**Calculated mean nearest-neighbour distance, c-axis phonon-limited resistivity at 300 K and density of states near the Fermi level of crystals that contain boron**

Here we present mean nearest-neighbour distance, c-axis phonon-limited resistivity at 300 K and density of states near the Fermi level for 15 crystals that contain boron, all calculated with r2SCAN in the unnamed code.

```
crystal,mean nearest-neighbour distance (Å),c-axis phonon-limited resistivity at 300 K (μΩ cm),DOS within 0.2 eV of the Fermi level (states/eV per atom)
LaIr3B2 (P6/mmm),2.377,46.0,0.33
Mo3B2 (P4/mbm),2.192,28.1,0.47
Mo2BAs (P-6m2),2.353,22.3,0.37
LaRh3B2 (P6/mmm),2.383,16.7,0.47
RuB2 (P6_3/mmc),1.962,15.6,0.34
ZrHfSiB (P4/mmm),2.565,12.4,0.37
ScB2 (P6/mmm),2.053,9.4,0.28
TiVB2 (P4/mmm),2.193,7.6,0.36
SrPt6B2 (P6/mmm),2.250,7.1,0.26
V3B2 (P4/mbm),2.081,6.9,0.33
CaPt6B2 (P6/mmm),2.238,6.9,0.27
YPt6B2 (P6/mmm),2.237,6.8,0.27
Ta3B2 (P4/mbm),2.240,6.7,0.24
Nb3B2 (P4/mbm),2.229,6.5,0.27
ReB2 (P6_3/mmc),1.957,3.0,0.20
```

Replacing one element by its heavier group neighbours lowers the density of states near the Fermi level each time: V3B2 0.33 states/eV per atom, Nb3B2 0.27 states/eV per atom, Ta3B2 0.24 states/eV per atom. The density of states near the Fermi level and the c-axis phonon-limited resistivity at 300 K broadly rise together: where the density of states near the Fermi level is higher, the c-axis phonon-limited resistivity at 300 K is mostly higher. An exception appears for ZrHfSiB and LaIr3B2, where ZrHfSiB has the higher density of states near the Fermi level (0.37 states/eV per atom against 0.33 states/eV per atom) but a lower c-axis phonon-limited resistivity at 300 K (12.4 μΩ cm against 46.0 μΩ cm). The mean density of states near the Fermi level comes to 0.27 states/eV per atom across the 3 crystals that contain platinum, and to 0.34 states/eV per atom across the others.